Computed elastic constant C11, product of resistivity and mean free path, maximum zone-centre phonon frequency without LO shift and Drude plasma energy across crystals that contain niobium

Here we present elastic constant C11, product of resistivity and mean free path, maximum zone-centre phonon frequency without LO shift and Drude plasma energy for 6 crystals that contain niobium, all calculated with PBE in Quantum ESPRESSO.

| crystal | structure | C11 (GPa) | resistivity × mean free path (×10⁻¹⁶ Ω m²) | max. phonon at Γ, no LO shift (cm⁻¹) | Drude plasma energy (eV) |
|---|---|---|---|---|---|
| NbN | WC type | 567.76 | 63.22 | 520.43 | 1.532 |
| NbP | WC type | 262.66 | 42.98 | 359.22 | 2.141 |
| NbN | NiAs type | 577.21 | 21.89 | 639.13 | 3.299 |
| NbC | rock salt | 663.51 | 7.21 | 518.43 | 7.426 |
| NbC | WC type | 453.04 | 7.12 | 483.79 | 5.345 |
| NbV | CsCl type | 247.79 | 3.72 | 233.38 | 8.168 |

The elastic constant C11 and the maximum zone-centre phonon frequency without LO shift broadly rise together: where the elastic constant C11 is higher, the maximum zone-centre phonon frequency without LO shift is mostly higher. The trend does not hold for NbC (rock salt) and NbN (WC type). Although NbC (rock salt) has the higher elastic constant C11 (663.51 GPa versus 567.76 GPa), its maximum zone-centre phonon frequency without LO shift of 518.43 cm⁻¹ is lower than the 520.43 cm⁻¹ of NbN (WC type). Among these crystals, NbC (rock salt) has the highest elastic constant C11 (663.51 GPa) and NbV the lowest (247.79 GPa).